For 7 crystals that contain tantalum, the electron mean free path at 300 K and longitudinal speed of sound were calculated with PBEsol in the unnamed plane-wave code, and the table gathers the results.

```
crystal             electron mean free path at 300 K (nm)  longitudinal speed of sound (km/s)
TaNb (P4/mmm)                                        2.86                                 4.5
Ta2Co (I4/mcm)                                       3.49                                 4.8
TiTa2N3 (Amm2)                                       5.35                                 7.1
Zr2HfTaN4 (P-6m2)                                    5.89                                 6.9
Ta3In (P4/mmm)                                       6.55                                 4.3
Ti2TaSi4Ge2 (C222)                                  13.88                                 7.0
TaNbW2 (Heusler)                                    15.79                                 4.8
```

- Set against each other, the longitudinal speeds of sound and electron mean free paths at 300 K of these crystals scatter without a clear pattern.
- A close match in longitudinal speed of sound does not guarantee one in electron mean free path at 300 K. TiTa2N3 (7.1 km/s) and Ti2TaSi4Ge2 (7.0 km/s) show this, with electron mean free paths at 300 K of 5.35 nm and 13.88 nm.
- The highest longitudinal speed of sound in the table belongs to TiTa2N3, at 7.1 km/s, and the lowest longitudinal speed of sound to Ta3In, at 4.3 km/s.